This table summarizes volume per atom, density and density of states near the Fermi level of 9 crystals of space group P-6m2 that contain iron, as computed at the PBEsol level with the unnamed code.

\begin{tabular}{lrrr}
\hline
crystal & volume per atom (Å³) & density (g/cm³) & DOS within 0.2 eV of the Fermi level (states/eV per atom) \\
\hline
Y2MnFeO6 & 12.2 & 5.2 & 0.3 \\
Mn3Fe3Sn2 & 13.2 & 9.0 & 0.8 \\
Fe2SeS & 12.7 & 7.3 & 1.0 \\
MnFe3 & 9.9 & 9.3 & 1.2 \\
FeCo2 & 10.3 & 9.3 & 1.5 \\
FeCo5 & 10.5 & 9.3 & 1.0 \\
V3Fe3Sn2 & 14.0 & 8.3 & 0.8 \\
Fe3Ge2 & 13.0 & 8.0 & 0.8 \\
FeCo3 & 10.5 & 9.2 & 1.1 \\
\hline
\end{tabular}

With 14.0 Å³, the volume per atom of V3Fe3Sn2 is the largest in the set. At the other end, MnFe3 has 9.9 Å³. The data show a tendency for volume per atom to be smaller where density of states near the Fermi level is higher. For Mn3Fe3Sn2 and Y2MnFeO6, the trend is reversed: 0.8 states/eV per atom against 0.3 states/eV per atom in density of states near the Fermi level, but 13.2 Å³ against 12.2 Å³ in volume per atom, so the volume per atom of Mn3Fe3Sn2 is larger.